**Maximum gap near the Fermi level and maximum atomic spin moment of point defects in crystals that contain oxygen**

For 6 point defects in crystals that contain oxygen, the maximum gap near the Fermi level and maximum atomic spin moment were calculated with GPAW 26.7.0 at the HSE06@PBE level and are given in the table. Before the calculations, the structures were relaxed using PBE.

| crystal | crystal structure | defect | max. gap near the Fermi level (eV) | max. spin moment of an atom (μB) |
|---|---|---|---|---|
| HfO2 | P2_1/c | 6.25% N | 3.4 | 0.23 |
| Si2GeO6 | C2 | 4.17% H | 2.7 | 0.21 |
| ZnBeO2 | I-42d | Zn vacancy, cell of 31 atoms | 2.2 | 0.28 |
| Ba2I2O | Ibam | 12.5% Te | 2.2 | 0.29 |
| AlInO3 | Imma | 16.7% N | 2.2 | 0.29 |
| Al2O3 | R3m | Al interstitial, cell of 36 atoms | 1.7 | 0.06 |

HfO2 with 6.25% N has the largest maximum gap near the Fermi level (3.4 eV) and the Al interstitial in Al2O3 the smallest (1.7 eV). No clear relation between the maximum gap near the Fermi level and the maximum atomic spin moment can be seen in this table.